The table lists effective electron mass and minimum direct gap for 9 crystals that contain oxygen, calculated with SCAN in VASP. All crystals were first relaxed with r2SCAN, and the calculations were then performed on the relaxed structures.

| crystal | structure | electron mass (mₑ) | minimum direct gap (eV) |
|---|---|---|---|
| CdSnO3 | Cm | 0.158 | 0.614 |
| Mg2Zn3O5 | Cm | 0.271 | 2.028 |
| Sn9Pb3O16 | C222 | 0.294 | 0.509 |
| Ca2SnO4 | Pbam | 0.380 | 3.389 |
| SnSiO4 | Ima2 | 0.719 | 3.065 |
| ZrGeO4 | R-3m | 0.722 | 5.126 |
| MgZrAl2O6 | R32 | 0.740 | 4.358 |
| LaYO3 | P3m1 | 1.163 | 4.310 |
| Li2TaNbO6 | C2 | 1.784 | 4.166 |

Among these crystals, ZrGeO4 has the largest minimum direct gap, 5.126 eV, and Sn9Pb3O16 has the smallest, 0.509 eV. There is a general tendency for a larger effective electron mass to go with a larger minimum direct gap. A departure from this pattern is seen for Li2TaNbO6 and ZrGeO4. Their effective electron masses are 1.784 mₑ and 0.722 mₑ, so Li2TaNbO6 has the larger effective electron mass, but the minimum direct gaps are 4.166 eV and 5.126 eV, so the minimum direct gap of Li2TaNbO6 is smaller.